In this table you will find 10 fluorine vacancies. I computed their defect formation energy and gap between filled and empty levels with PBEsol, running VASP.

```
crystal    crystal structure                                                   defect  defect formation energy (eV)  gap between filled and empty levels (eV)
NiF2                P4_2/mnm                              F vacancy, cell of 23 atoms                           1.7                                      0.00
Na2CuF4               P2_1/c                F vacancy (3-fold site), cell of 27 atoms                           3.2                                      0.00
K2Na3F5                 R-3m                F vacancy (site 2 of 3), cell of 29 atoms                           6.4                                      0.00
Na4LiF5                 R-3m                F vacancy (site 2 of 3), cell of 29 atoms                           6.5                                      0.00
Zr3PbO4F6              Fm-3m                              F vacancy, cell of 27 atoms                           5.7                                      0.00
BaF2                fluorite                              F vacancy, cell of 23 atoms                           6.4                                      0.40
BaBrF                 P4/nmm                              F vacancy, cell of 23 atoms                           6.3                                      0.49
BaLiF3      cubic perovskite                              F vacancy, cell of 39 atoms                           6.6                                      0.66
LuYF6                   P2/m  F vacancy (next to 3 F, 2 Lu and 1 Y), cell of 31 atoms                           6.4                                      0.80
Li2MnF6             P4_2/mnm                F vacancy (site 2 of 2), cell of 35 atoms                           3.0                                      0.84
```

If there is a connection between gap between filled and empty levels and defect formation energy in these crystals, the table does not show it clearly.

Every defect considered is neutral, and I measure its energy against the pure elements as the source and sink of atoms.